For 9 crystals that contain caesium, I give the density and mean nearest-neighbour distance below. These are calculated values, obtained with PET-MAD-S 1.6 as implemented in UPET 0.3.1. I took the mean atomic mass from the formula, not from the calculations.

| crystal | structure | density (g/cm³) | mean atomic mass (u) | mean nearest-neighbour distance (Å) |
|---|---|---|---|---|
| CsKH2F4 | I422 | 3.2 | 31 | 1.59 |
| CsAg2Cl3 | Cmcm | 4.1 | 76 | 2.75 |
| Cs2GeF6 | Fm-3m | 4.2 | 50 | 2.12 |
| CsRbMg2F6 | P4/mmm | 4.5 | 38 | 2.22 |
| CsPbIBr2 | P4/mmm | 4.6 | 125 | 3.25 |
| Cs2AgBiI4Br2 | I4/mmm | 5.0 | 125 | 3.15 |
| Cs2AgF4 | I4/mmm | 5.2 | 64 | 2.43 |
| Cs2AuAsBr6 | Fm-3m | 5.2 | 102 | 2.91 |
| CsZnBi | P4/nmm | 6.3 | 136 | 3.19 |

I find the highest density for CsZnBi (6.3 g/cm³) and the lowest for CsKH2F4 (3.2 g/cm³). Crystals with a higher mean atomic mass mostly have a higher density as well, though not in every case. I note an exception in CsPbIBr2 and Cs2AgF4. The mean atomic mass is 125 u for CsPbIBr2 and 64 u for Cs2AgF4, and the density is 4.6 g/cm³ and 5.2 g/cm³, so the density of CsPbIBr2 is lower. The volume per atom explains the result. For CsPbIBr2 it is 44.776 Å³, for Cs2AgF4 20.711 Å³, and this larger volume outweighs the heavier atoms of CsPbIBr2, making CsPbIBr2 the less dense of the two. Mean density: 4.3 g/cm³ for the 4 crystals that contain fluorine, 5.0 g/cm³ for all others.

Whether each crystal here can actually be made is beyond what these calculations show. Some exist only on paper.